The table lists the maximum gap near the Fermi level and maximum atomic spin moment of 12 point defects in crystals that contain oxygen, calculated with r2SCAN in VASP 6.6.1.

| crystal | crystal structure | defect | max. gap near the Fermi level (eV) | max. spin moment of an atom (μB) |
|---|---|---|---|---|
| SnO2 | rutile | 6.25% As | 0.33 | 0.405 |
| Ti2SnPbO6 | P4mm | 8.33% F | 1.17 | 0.489 |
| ZnSnO3 | R32 | Sn vacancy, cell of 39 atoms | 1.72 | 0.380 |
| CaH2CClO3 | C2/m | Se-doped, cell of 32 atoms | 2.00 | 0.510 |
| Li2O | Pnma | 12.5% P | 2.09 | 0.325 |
| TaVO5 | P4/nmm | Ge-doped, cell of 28 atoms | 2.41 | 0.086 |
| YNbO4 | P2/c | Y vacancy, cell of 23 atoms | 2.44 | 0.493 |
| Na2MgC2O6 | R-3 | Cl-doped, cell of 44 atoms | 2.52 | 0.339 |
| SiGe3O8 | C2/m | Si vacancy, cell of 47 atoms | 2.70 | 0.631 |
| HfSiO4 | I4_1/amd | V-doped, cell of 48 atoms | 2.94 | 0.926 |
| Sc2AlInO6 | R3 | Al vacancy, cell of 39 atoms | 3.79 | 0.500 |
| Na2TaNbO6 | C2 | Na vacancy (site 2 of 2), cell of 29 atoms | 4.18 | 0.159 |

Knowing the maximum gap near the Fermi level of a crystal in this set gives little indication of its maximum atomic spin moment. The maximum gap near the Fermi level is largest for the Na vacancy in Na2TaNbO6, at 4.18 eV, and smallest for SnO2 with 6.25% As, at 0.33 eV.

A similar maximum gap near the Fermi level does not guarantee a similar maximum atomic spin moment: Ge-doped TaVO5 and the Y vacancy in YNbO4 have a maximum gap near the Fermi level of 2.41 eV and 2.44 eV, but a maximum atomic spin moment of 0.086 μB and 0.493 μB. Among the 3 crystals that contain tin, the maximum gap near the Fermi level averages 1.07 eV. Among the remaining crystals it averages 2.79 eV.